# Calculated density and mean nearest-neighbour distance for crystals that contain lithium

For 9 crystals that contain lithium I calculated the density and mean nearest-neighbour distance with MS2, using GPAW. The results are in the table.

| crystal | density (g/cm³) | mean nearest-neighbour distance (Å) |
|---|---|---|
| BaLiBi (P-6m2) | 5.88 | 3.117 |
| BaLiP (P-6m2) | 3.85 | 2.826 |
| Li3Sb (P6_3/mmc) | 3.05 | 2.684 |
| Li3AlH6 (R-3) | 1.05 | 1.776 |
| BaLiF3 (cubic perovskite) | 5.28 | 2.158 |
| Li2GaPt (F-43m) | 8.56 | 2.599 |
| LiGaC (P6_3/mmc) | 3.93 | 2.224 |
| LiAgS (half-Heusler) | 4.58 | 2.586 |
| LiGaC (half-Heusler) | 4.75 | 2.159 |

Of all entries, BaLiBi comes out with the largest mean nearest-neighbour distance (3.117 Å). The smallest mean nearest-neighbour distance is that of Li3AlH6, at 1.776 Å. There is no clear tendency linking mean nearest-neighbour distance and density among these entries.